For 9 crystals of space group I4/mmm, the electron–phonon coupling constant and basal-plane phonon-limited resistivity at 300 K were calculated with r2SCAN, using the unnamed plane-wave code, and are collected in the table.

| crystal | electron–phonon coupling λ | basal-plane phonon-limited resistivity at 300 K (μΩ cm) |
|---|---|---|
| AgAu3 | 0.2 | 3.44 |
| Cu3Si | 0.3 | 5.40 |
| Cu3Sn | 0.3 | 5.45 |
| Cu3Ge | 0.3 | 6.68 |
| CaCu2Ge2 | 0.3 | 12.15 |
| CuPd3 | 0.4 | 12.73 |
| Ta2V | 1.2 | 23.44 |
| V3Cu2 | 0.5 | 30.78 |
| BaRh2As2 | 0.5 | 36.84 |

Where the electron–phonon coupling constant is larger, the basal-plane phonon-limited resistivity at 300 K is usually higher too. An exception is seen for Ta2V and BaRh2As2: Ta2V has the larger electron–phonon coupling constant of the two (1.2 against 0.5), yet its basal-plane phonon-limited resistivity at 300 K is lower (23.44 μΩ cm against 36.84 μΩ cm). BaRh2As2 shows the highest basal-plane phonon-limited resistivity at 300 K of the table and AgAu3 the lowest.